# Table of crystals of space group Immm that contain antimony with lattice parameter b, density and formation energy

We calculate lattice parameter b, density and formation energy for 8 crystals of space group Immm that contain antimony with PBE, running GPAW 26.7.0, and list the results below. Mean atomic mass needs no calculation. The formula fixes it.

| crystal | b (Å) | density (g/cm³) | mean atomic mass (u) | formation energy (eV/atom) |
|---|---|---|---|---|
| AlSb | 4.86 | 5.321 | 74.37 | 0.053 |
| Sn3SbAs2 | 5.95 | 6.663 | 104.62 | −0.019 |
| Y2ScSb3 | 6.11 | 5.751 | 98.01 | −1.093 |
| YSc2Sb3 | 6.01 | 5.606 | 90.68 | −1.014 |
| Ba3SrSb2 | 5.28 | 4.793 | 123.86 | −0.874 |
| InSb | 5.61 | 7.041 | 118.29 | 0.005 |
| Sn3Sb2As | 6.06 | 6.730 | 112.43 | −0.001 |
| InNi2Sb | 4.72 | 8.948 | 88.49 | 0.057 |

- Y2ScSb3 has the largest lattice parameter b in the table, at 6.11 Å, and InNi2Sb the smallest, at 4.72 Å.
- The lattice parameter b and the formation energy tend to move in opposite directions: a larger lattice parameter b usually comes with a lower formation energy.
- Compare Sn3Sb2As with Ba3SrSb2: the lattice parameter b of Sn3Sb2As is larger (6.06 Å against 5.28 Å), and still its formation energy is higher, at −0.001 eV/atom against −0.874 eV/atom.
- YSc2Sb3 matches Sn3Sb2As closely in lattice parameter b (6.01 Å against 6.06 Å) but not in formation energy, where it has −1.014 eV/atom against −0.001 eV/atom.